# Crystals of space group Imm2 that contain boron: lattice parameter c, volume per atom and density

This table gives lattice parameter c, volume per atom and density for 8 crystals of space group Imm2 that contain boron. Calculations done in GPAW 26.7.0 at the PBE level.

| crystal | c (Å) | volume per atom (Å³) | density (g/cm³) |
|---|---|---|---|
| B3AsN2 | 4.043 | 8.30 | 4.5 |
| B3P2N | 4.260 | 9.70 | 3.1 |
| B5As3N2 | 4.384 | 10.37 | 4.9 |
| B3SbAs2 | 4.970 | 15.30 | 5.5 |
| Al3B2P5 | 5.096 | 16.88 | 2.5 |
| GaB2As3 | 5.182 | 16.81 | 5.2 |
| CrGa2B2 | 5.397 | 11.88 | 6.0 |
| Ga2BAs3 | 5.513 | 20.22 | 5.1 |

Largest value of volume per atom is for Ga2BAs3 (20.22 Å³). Smallest is for B3AsN2 (8.30 Å³). Sorting by lattice parameter c roughly sorts by volume per atom too. A larger lattice parameter c mostly goes with a larger volume per atom. CrGa2B2 and Al3B2P5 go against this. Lattice parameter c: 5.397 Å for CrGa2B2, 5.096 Å for Al3B2P5. Volume per atom: 11.88 Å³ for CrGa2B2, 16.88 Å³ for Al3B2P5. So CrGa2B2 has the larger lattice parameter c but the smaller volume per atom. Split the table. The 3 crystals that contain nitrogen have a mean volume per atom of 9.46 Å³. The remaining ones have 16.22 Å³.